### Calculated degree of spin polarisation near the Fermi level and net spin moment per atom of crystals that contain carbon

The table lists the degree of spin polarisation near the Fermi level and net spin moment per atom of 8 crystals that contain carbon, calculated with r2SCAN in VASP. Structural relaxation had been carried out beforehand with PBE. The mean atomic mass is not a calculated result. It follows from the formula.

| crystal | structure | degree of spin polarisation (%) | mean atomic mass (u) | net moment per atom (μB) |
|---|---|---|---|---|
| VTl2CS | P-6m2 | 32.7 | 100.75 | 0.205 |
| HfCrCN | P4/mmm | 43.2 | 64.13 | 0.642 |
| CrTeC | Pmn2_1 | 70.7 | 63.87 | 0.749 |
| Mn6GaInC2 | P4/mmm | 23.8 | 53.82 | 1.747 |
| Mn6AlGaC2 | Fm-3m | 15.8 | 45.04 | 1.657 |
| NbCrC2 | R-3m | 26.8 | 42.23 | 0.540 |
| NbVC2 | P-6m2 | 8.7 | 41.97 | 0.329 |
| GdB2C2 | P4/mbm | 3.2 | 40.58 | 1.415 |

The extremes of degree of spin polarisation near the Fermi level are CrTeC with 70.7 % and GdB2C2 with 3.2 %. The mean atomic mass and the degree of spin polarisation near the Fermi level tend to rise together. The tendency does not hold for VTl2CS and CrTeC. Although VTl2CS has the higher mean atomic mass of the two (100.75 u, 63.87 u), its degree of spin polarisation near the Fermi level of 32.7 % is lower than the 70.7 % of CrTeC. Averaged over the 3 crystals that contain chromium, the degree of spin polarisation near the Fermi level is 46.9 %, against 16.8 % for the rest. HfCrCN (64.13 u) and CrTeC (63.87 u) are close in mean atomic mass. Their degrees of spin polarisation near the Fermi level, 43.2 % and 70.7 %, are not.

Calculations of this sort leave open whether all these crystals can be made. Some have so far existed only on paper.